**Films with (100) faces that contain oxygen and their band gap and ionisation energy**

We report the band gap and ionisation energy of 12 films with (100) faces that contain oxygen. The values were obtained from PBEsol calculations in VASP.

```
crystal          crystal structure                     film  band gap (eV)  ionisation energy (eV)
Li3SbO4(100)                I4/mmm                    8.3 Å            2.0                     6.0
Na3VO4(100)                  I-42m                    7.5 Å            2.1                     5.5
Bi2SO2(100)                   Pnnm                    5.7 Å            1.1                     5.2
Y2Si3N4O3(100)             P-42_1m                   11.4 Å            1.6                     4.6
CsNa3O2(100)                  C2/m                   13.4 Å            1.3                     2.8
CsRbO2(100)                   Imm2                   10.5 Å            1.0                     2.0
HfTiO4(100)                      –   12 Å, O at the surface            3.5                     7.3
SiGeO4(100)                   P2_1                    4.4 Å            4.2                     8.4
Mg3ZnSn2O6(100)                  –  13 Å, Sn at the surface            1.7                     5.0
LaGaO3(100)                   Pnma                    5.5 Å            2.8                     5.4
Mg5Zn2O7(100)                 C2/m                    9.4 Å            2.0                     4.7
BSbO4(100)                     I-4                    7.2 Å            2.6                     6.5
```

The ionisation energy is highest for SiGeO4(100) and lowest for CsRbO2(100). In most cases, the crystals with the larger band gap also have the higher ionisation energy. Y2Si3N4O3(100) and Bi2SO2(100) run against this tendency. Y2Si3N4O3(100) has the larger band gap of the two (1.6 eV against 1.1 eV), yet its ionisation energy is lower (4.6 eV against 5.2 eV).